# Computed values of mean nearest-neighbour distance, Poisson's ratio, bulk modulus and Young's modulus, crystals of space group C2

Here you find 9 crystals of space group C2, each with its mean nearest-neighbour distance, Poisson's ratio, bulk modulus and Young's modulus. These numbers come from SevenNet-0+D3(BJ) calculations run in SevenNet 0.13.0.

```
crystal,mean nearest-neighbour distance (Å),Poisson's ratio,bulk modulus (GPa),Young's modulus (GPa)
LuScSi2O7,1.73,0.3106,149,169.8
Al3Ga4As7,2.45,0.3096,68,78.2
In4Cu3AgS8,2.33,0.3942,62,39.4
Zn6Te5Se,2.57,0.3707,50,38.8
Ga2In3Sb5,2.72,0.3675,42,33.3
Ga3AsP2O12,1.64,0.2262,38,61.7
K2GePbO4,2.08,0.3239,36,37.6
ZnHg2Se3,2.52,0.3411,32,30.6
BiSbBr6,2.84,0.3011,10,12.2
```

On the whole, a larger mean nearest-neighbour distance tends to come with a lower Young's modulus. This does not hold for Al3Ga4As7 and K2GePbO4. The mean nearest-neighbour distance of Al3Ga4As7 is larger (2.45 Å against 2.08 Å), but its Young's modulus of 78.2 GPa is higher than the 37.6 GPa of K2GePbO4. Of all crystals here, Ga3AsP2O12 comes out with the smallest mean nearest-neighbour distance, 1.64 Å. At the other end is BiSbBr6, with 2.84 Å.